## Crystals that contain indium: formation energy and mean nearest-neighbour distance

Using the unnamed code with r2SCAN, we calculated the formation energy and mean nearest-neighbour distance of 8 crystals that contain indium. The table summarises these values.

\begin{tabular}{lrrr}
\hline
crystal & structure & formation energy (eV/atom) & mean nearest-neighbour distance (Å) \\
\hline
TaNb2In & P2/m & 0.1914 & 2.79 \\
Al7In & R-3m & 0.0830 & 2.82 \\
In2PN & R3m & -0.0373 & 2.27 \\
Al2In2As3N & Amm2 & -0.3856 & 2.27 \\
AlIn6As7 & Cm & -0.4195 & 2.59 \\
Ga3InN4 & Cm & -0.4595 & 1.97 \\
Y2Sc2Ga2InN7 & Imm2 & -1.1373 & 2.21 \\
Al5InN6 & P3m1 & -1.3052 & 1.90 \\
\hline
\end{tabular}

There is a general tendency for the formation energy to be higher in crystals whose mean nearest-neighbour distance is larger. Compare AlIn6As7 with In2PN. Although the mean nearest-neighbour distance of AlIn6As7 (2.59 Å) is larger than that of In2PN (2.27 Å), the formation energy of AlIn6As7 (−0.4195 eV/atom) is lower than that of In2PN (−0.0373 eV/atom). The largest mean nearest-neighbour distance in the table belongs to Al7In (2.82 Å). The smallest mean nearest-neighbour distance belongs to Al5InN6 (1.90 Å).